Summary of minimum direct gap and effective electron mass across crystals that contain aluminium

Entries: 11 crystals that contain aluminium. Columns: minimum direct gap and effective electron mass, as calculated with mBJ in VASP. Before these runs, all structures were relaxed using r2SCAN.

| crystal | structure | minimum direct gap (eV) | electron mass (mₑ) |
|---|---|---|---|
| La2ScAlO6 | P-6m2 | 4.6 | 1.2 |
| Al2Ga2SbAs2P | Aem2 | 1.6 | 0.2 |
| LiAlC2O6 | R-3 | 7.5 | 1.4 |
| Y2AlIn3N6 | Cm | 1.6 | 0.2 |
| AlGaIn2S5O | Cm | 1.8 | 0.2 |
| LaSc5Al2O12 | Cm | 5.0 | 1.9 |
| AlGaInSb3 | P3m1 | 0.5 | 0.1 |
| Al8Sb6AsP | Amm2 | 1.4 | 0.3 |
| LaMgAlO4 | I4mm | 4.2 | 0.6 |
| BeAl2SiN4 | I-42m | 4.9 | 0.4 |
| ScZn4AlO7 | P6_3/mmc | 3.6 | 0.4 |

The effective electron mass spans 0.1 mₑ (AlGaInSb3) to 1.9 mₑ (LaSc5Al2O12). In most cases a larger effective electron mass comes with a larger minimum direct gap. Al8Sb6AsP and AlGaIn2S5O run against this: Al8Sb6AsP has the larger effective electron mass (0.3 mₑ against 0.2 mₑ), yet its minimum direct gap is smaller, 1.4 eV against 1.8 eV. Crystals that contain lanthanum, 3 in all, show a mean effective electron mass of 1.2 mₑ. For the others the mean is 0.4 mₑ.